# Calculated distance to the site's neighbours, substitution energy and change in volume per atom for iron-doped crystals that contain silicon

The following distance to the site's neighbours, substitution energy and change in volume per atom of 9 iron-doped crystals that contain silicon were calculated with MACE at the MACE-MPA-0 level.

```
crystal    crystal structure                                                                defect  mean distance to neighbours (Å)  substitution energy (eV)  change in volume (%)
ZrNi2Si2              I4/mmm                                            Fe-doped, cell of 25 atoms                            2.238                       0.4                   0.1
Mg2PtSi             P6_3/mmc                                            Fe-doped, cell of 32 atoms                            2.313                       1.8                  -1.2
Co2NiSi6               P-3m1                                            Fe-doped, cell of 36 atoms                            2.330                       0.6                   0.0
CaAl2Si2               P-3m1                                            Fe-doped, cell of 30 atoms                            2.391                       0.6                  -1.0
PdPtSi          half-Heusler                                            Fe-doped, cell of 24 atoms                            2.394                       1.0                  -1.1
CrCo2Si              Heusler                                            Fe-doped, cell of 32 atoms                            2.420                      -0.2                  -0.3
Co2NiSiGe              P-6m2  Fe-doped, +1.5% biaxial strain in the (0001) plane, cell of 30 atoms                            2.444                       0.3                   0.0
Ni4Si3Ge                  R3                                            Fe-doped, cell of 32 atoms                            2.573                      -0.3                  -0.6
WSi2                  I4/mmm                                            Fe-doped, cell of 27 atoms                            2.596                       1.0                  -1.0
```

- As a rule, though not strictly, the substitution energy falls as the change in volume per atom rises in this table.
- Compare Fe-doped ZrNi2Si2 with Fe-doped Ni4Si3Ge: the change in volume per atom is 0.1 % against -0.6 %, while the substitution energy is 0.4 eV against -0.3 eV, so the substitution energy of Fe-doped ZrNi2Si2 is higher despite its larger change in volume per atom.
- The substitution energy of Fe-doped Mg2PtSi, 1.8 eV, is the highest substitution energy listed, while that of Fe-doped Ni4Si3Ge, -0.3 eV, is the lowest substitution energy.

Defect energies are given for neutral defects, with atoms exchanged with the pure elements.